Computed net spin moment per atom and density of states near the Fermi level of films that contain cobalt

We calculated net spin moment per atom and density of states near the Fermi level for 19 films that contain cobalt. The runs used LDA in SIESTA 5.4.2. Results are in the table. The crystal structures were relaxed beforehand with PBE.

| crystal | crystal structure | film | net moment per atom (μB) | DOS within 0.2 eV of the Fermi level (states/eV per atom) |
|---|---|---|---|---|
| FeCo(100) | Cmmm | 9.9 Å | 2.236 | 1.19 |
| MnFe2CoNi2(001) | P2/m | 6.1 Å | 2.015 | 0.89 |
| Fe2Co5(100) | C2/m | 7.9 Å | 1.981 | 1.32 |
| Fe2CoNi(100) | Imm2 | 6.2 Å | 1.978 | 1.03 |
| Fe2CoPt(010) | Immm | 8.5 Å | 1.965 | 1.09 |
| FeCoNi(100) | I4mm | 3.7 Å | 1.774 | 1.36 |
| Co2Pd(11-20) | CdI2 type | 5.3 Å | 1.309 | 1.13 |
| MnCoSi(100) | Pnma | 8.6 Å | 1.271 | 0.81 |
| Co3Ir2(001) | Immm | 6.5 Å | 1.144 | 1.80 |
| CoRh(110) | P4/mmm | 7.5 Å | 0.921 | 1.72 |
| MnCoAs2(100) | Pmn2_1 | 5.2 Å | 0.779 | 0.81 |
| VCoCu(100) | I4mm | 7.5 Å | 0.205 | 1.28 |
| CoNiB(010) | Ima2 | 9.9 Å | 0.153 | 1.02 |
| CoRuSi2(100) | P2_1 | 13.8 Å | 0.061 | 0.59 |
| Al2CoCu(110) | P4/mmm | 12.2 Å | 0.001 | 0.58 |
| CoPtSi2(010) | – | 7 Å, Co at the surface | 0.001 | 0.63 |
| Al6CoIr5(010) | Cmmm | 6.4 Å | 0.000 | 0.62 |
| Al2CoPt(110) | P4/mmm | 6.4 Å | 0.000 | 0.54 |
| CoAs(001) | Pnma | 5.9 Å | 0.000 | 0.67 |

For crystals that contain iron (6 of them), the average net spin moment per atom is 1.992 μB. For the others it is 0.450 μB. In most cases, a larger net spin moment per atom goes with a higher density of states near the Fermi level. Compare MnFe2CoNi2(001) and CoRh(110). Net spin moment per atom: 2.015 μB and 0.921 μB. Density of states near the Fermi level: 0.89 states/eV per atom and 1.72 states/eV per atom. So MnFe2CoNi2(001) has the larger net spin moment per atom but the lower density of states near the Fermi level.